Calculated band gap, effective electron mass and Young's modulus for crystals of space group P2/m

We calculated the band gap, effective electron mass and Young's modulus of 7 crystals of space group P2/m with r2SCAN, using the unnamed code. The results are collected in the table.

| crystal | band gap (eV) | electron mass (mₑ) | Young's modulus (GPa) |
|---|---|---|---|
| SiGeSn2O8 | 2.34 | 0.264 | 325.9 |
| Sc5InN6 | 0.91 | 0.320 | 361.4 |
| Si2GeSnO8 | 3.40 | 0.330 | 399.6 |
| NaScZn4P4 | 0.31 | 0.356 | 124.4 |
| Si3SnO8 | 3.95 | 0.449 | 433.2 |
| Si3GeO8 | 4.89 | 0.490 | 494.7 |
| ZrSi3O8 | 1.75 | 0.912 | 424.1 |

- Of the crystals in the table, Si3GeO8 had the highest Young's modulus (494.7 GPa) and NaScZn4P4 the lowest Young's modulus (124.4 GPa).
- As a tendency, a larger band gap went with a higher Young's modulus in this table.
- Comparing SiGeSn2O8 with Sc5InN6 gave an exception. SiGeSn2O8 had a larger band gap, 2.34 eV against 0.91 eV, and still a Young's modulus that was lower, 325.9 GPa against 361.4 GPa.